Using UPET and PET-OMat-S, the density and formation energy were calculated for 15 crystals that contain hafnium. The results are tabulated below. The mean atomic mass is not a calculated result but follows directly from the chemical formula.

```json
[
  {"crystal": "Hf3TiN4", "structure": "Imm2", "density (g/cm³)": 11.8, "mean atomic mass (u)": 79.92, "formation energy (eV/atom)": -1.73},
  {"crystal": "Zr2HfCN2", "structure": "C2/m", "density (g/cm³)": 9.0, "mean atomic mass (u)": 66.83, "formation energy (eV/atom)": -1.57},
  {"crystal": "Hf3C2N", "structure": "Immm", "density (g/cm³)": 13.0, "mean atomic mass (u)": 95.58, "formation energy (eV/atom)": -1.34},
  {"crystal": "HfTaNbN3", "structure": "Imm2", "density (g/cm³)": 12.2, "mean atomic mass (u)": 82.39, "formation energy (eV/atom)": -1.26},
  {"crystal": "HfNb2N3", "structure": "P-3m1", "density (g/cm³)": 10.0, "mean atomic mass (u)": 67.72, "formation energy (eV/atom)": -1.23},
  {"crystal": "HfTiNbRuN4", "structure": "P2/m", "density (g/cm³)": 9.3, "mean atomic mass (u)": 59.55, "formation energy (eV/atom)": -0.97},
  {"crystal": "Hf3Co3SiGe2", "structure": "P-62m", "density (g/cm³)": 10.9, "mean atomic mass (u)": 98.40, "formation energy (eV/atom)": -0.69},
  {"crystal": "CaMgHfGe2", "structure": "Cmmm", "density (g/cm³)": 6.2, "mean atomic mass (u)": 77.63, "formation energy (eV/atom)": -0.47},
  {"crystal": "HfCo2Sn", "structure": "Heusler", "density (g/cm³)": 11.3, "mean atomic mass (u)": 103.77, "formation energy (eV/atom)": -0.39},
  {"crystal": "ZrHfZn6", "structure": "I4mm", "density (g/cm³)": 8.3, "mean atomic mass (u)": 82.75, "formation energy (eV/atom)": -0.18},
  {"crystal": "ZrHfMo4", "structure": "F-43m", "density (g/cm³)": 9.9, "mean atomic mass (u)": 108.92, "formation energy (eV/atom)": -0.15},
  {"crystal": "HfTiCu3", "structure": "P4mm", "density (g/cm³)": 9.3, "mean atomic mass (u)": 83.40, "formation energy (eV/atom)": -0.13},
  {"crystal": "Zr2HfAl", "structure": "Heusler", "density (g/cm³)": 7.7, "mean atomic mass (u)": 96.98, "formation energy (eV/atom)": -0.09},
  {"crystal": "HfSn5N8", "structure": "I-4", "density (g/cm³)": 6.7, "mean atomic mass (u)": 63.15, "formation energy (eV/atom)": -0.02},
  {"crystal": "HfSi3Ge2C2", "structure": "R3m", "density (g/cm³)": 5.9, "mean atomic mass (u)": 54.00, "formation energy (eV/atom)": 0.11}
]
```

Of all entries, Hf3C2N shows the highest density (13.0 g/cm³). At the other end stands HfSi3Ge2C2, with 5.9 g/cm³. Taken as a whole, the entries with a higher density show a lower formation energy in most cases. One departure concerns HfCo2Sn and Zr2HfCN2. The density is 11.3 g/cm³ for HfCo2Sn and 9.0 g/cm³ for Zr2HfCN2, while the formation energy is -0.39 eV/atom and -1.57 eV/atom respectively, so the formation energy of HfCo2Sn is higher despite the higher density. Likewise, HfTiCu3 has a higher density than CaMgHfGe2 (9.3 g/cm³ and 6.2 g/cm³, respectively), but a higher formation energy (-0.13 eV/atom and -0.47 eV/atom).